Calculated lattice parameter a and formation energy of crystals of space group Cmm2 that contain lead

For each of 6 crystals of space group Cmm2 that contain lead, the lattice parameter a and formation energy given in the table were obtained from PBE calculations carried out with GPAW.

| crystal | a (Å) | formation energy (eV/atom) |
|---|---|---|
| Si5Sn2Pb | 8.3079 | 0.2289 |
| Si3Ge2PbC2 | 6.3143 | 0.4549 |
| ZrNb2Pb3O9 | 5.8912 | -2.1364 |
| ZrHf2Pb3O9 | 5.8845 | -2.4876 |
| ZrSn2Pb3O9 | 5.8438 | -1.7386 |
| ZrTi2Pb3O9 | 5.5757 | -2.3557 |

The data suggest a general tendency: where the formation energy is higher, the lattice parameter a is usually larger too. One departure from the trend concerns Si3Ge2PbC2 and Si5Sn2Pb. With 0.4549 eV/atom against 0.2289 eV/atom, Si3Ge2PbC2 has the higher formation energy, but its lattice parameter a (6.3143 Å) is smaller than that of Si5Sn2Pb (8.3079 Å). Of all entries, Si5Sn2Pb has the largest lattice parameter a and ZrTi2Pb3O9 the smallest lattice parameter a, at 8.3079 Å and 5.5757 Å respectively.

It should be kept in mind that such calculations do not show whether every one of these crystals can be synthesised. Some are known only on paper.